# Crystals of space group P6_3/mmc that contain lithium compared by densities

Calculations with PBE, run in the unnamed plane-wave code, provide the densities of the 13 crystals of space group P6_3/mmc that contain lithium in the table below. Unlike the other columns, the mean atomic mass comes from the formula alone, not from the calculations.

| crystal | density (g/cm³) | mean atomic mass (u) |
|---|---|---|
| LiRe3 | 16.8 | 141.4 |
| LiBiO | 7.6 | 77.3 |
| LiNbSe2 | 5.8 | 64.4 |
| Li3Lu | 3.6 | 48.9 |
| LiSiS3 | 2.1 | 26.2 |
| LiCl | 2.0 | 21.2 |
| Li3GaC | 2.4 | 20.5 |
| Li3Sc | 1.3 | 16.4 |
| Li2O2 | 2.3 | 11.5 |
| LiBe | 0.7 | 8.0 |
| Li3B | 1.1 | 7.9 |
| Li | 0.6 | 6.9 |
| LiH3 | 0.4 | 2.5 |

Of all entries, LiRe3 has the highest density, at 16.8 g/cm³, and LiH3 the lowest density, at 0.4 g/cm³. The mean atomic mass and the density tend to rise together: a higher mean atomic mass usually comes with a higher density. Compare LiSiS3 with Li3GaC: the mean atomic mass is 26.2 u for LiSiS3 and 20.5 u for Li3GaC, while the density is 2.1 g/cm³ and 2.4 g/cm³. So the crystal with the higher mean atomic mass here has the lower density. Why is LiSiS3 less dense than Li3GaC even though its atoms are heavier? Its atoms take up more room, 20.3 Å³ per atom against 14.3 Å³, and this explains the result.